# Calculated maximum gap near the Fermi level and maximum shift of a host atom of point defects in crystals that contain cadmium

For 6 point defects in crystals that contain cadmium, the table gives the maximum gap near the Fermi level and maximum shift of a host atom as calculated with PBE+D3(BJ). The calculations were run in VASP.

\begin{tabular}{lrrrr}
\hline
crystal & crystal structure & defect & max. gap near the Fermi level (eV) & max. shift of a host atom (Å) \\
\hline
Cd2Hg2I5Cl3 & Pmm2 & I interstitial, cell of 25 atoms & 0.2 & 2.0 \\
CdHg3I3Br5 & Pmm2 & Br interstitial, cell of 25 atoms & 0.3 & 1.5 \\
ZnCdP2S6 & C2 & P vacancy, cell of 29 atoms & 0.6 & 1.7 \\
CdHgI4 & P-4m2 & Hg-on-Cd antisite, cell of 24 atoms & 1.3 & 0.0 \\
Cd2I3Cl & R-3m & Cl-on-I antisite, cell of 24 atoms & 2.0 & 0.1 \\
CdH2O2 & P-3m1 & O vacancy, +1\% biaxial strain in the (0001) plane, cell of 44 atoms & 2.2 & 1.2 \\
\hline
\end{tabular}

As a general tendency, the maximum gap near the Fermi level and the maximum shift of a host atom move in opposite directions: crystals whose maximum gap near the Fermi level is larger usually have a smaller maximum shift of a host atom. One exception is the O vacancy in CdH2O2 compared with the Hg-on-Cd antisite in CdHgI4: its maximum gap near the Fermi level is larger, 2.2 eV against 1.3 eV, but its maximum shift of a host atom of 1.2 Å is larger than the 0.0 Å of the Hg-on-Cd antisite in CdHgI4.

If only the 3 crystals that contain mercury are considered, the mean maximum gap near the Fermi level is 0.6 eV. The remaining crystals give a mean of 1.6 eV. The two ends of the maximum gap near the Fermi level column are the O vacancy in CdH2O2, whose value of 2.2 eV is the largest, and the I interstitial in Cd2Hg2I5Cl3, whose value of 0.2 eV is the smallest.